Density and mean nearest-neighbour distance of crystals of space group C2/m

For 6 crystals of space group C2/m I computed the density and mean nearest-neighbour distance with PET-MAD-S 1.6+D3(BJ) in UPET 0.3.1, and the results are collected in the table below. The mean atomic mass is included for reference and follows from the formula, not from any calculation.

\begin{tabular}{lrrr}
\hline
crystal & density (g/cm³) & mean nearest-neighbour distance (Å) & mean atomic mass (u) \\
\hline
ScAuCl4 & 4.3 & 2.5210 & 63.95 \\
ScAuBr4 & 5.5 & 2.6784 & 93.59 \\
ZrHfPt2Se8 & 7.7 & 2.5757 & 107.64 \\
BiCl & 6.4 & 2.8291 & 122.22 \\
ScAuI4 & 6.1 & 2.9031 & 124.92 \\
Bi4Te2Se3S & 7.5 & 2.9155 & 136.01 \\
\hline
\end{tabular}

Looking at the mean nearest-neighbour distance, the extremes are Bi4Te2Se3S at 2.9155 Å and ScAuCl4 at 2.5210 Å. There is a general tendency for the mean atomic mass to be higher where the mean nearest-neighbour distance is larger, with some exceptions. The trend breaks for ScAuBr4 relative to ZrHfPt2Se8, where a larger mean nearest-neighbour distance (2.6784 Å rather than 2.5757 Å) comes with a mean atomic mass that is lower, namely 93.59 u rather than 107.64 u.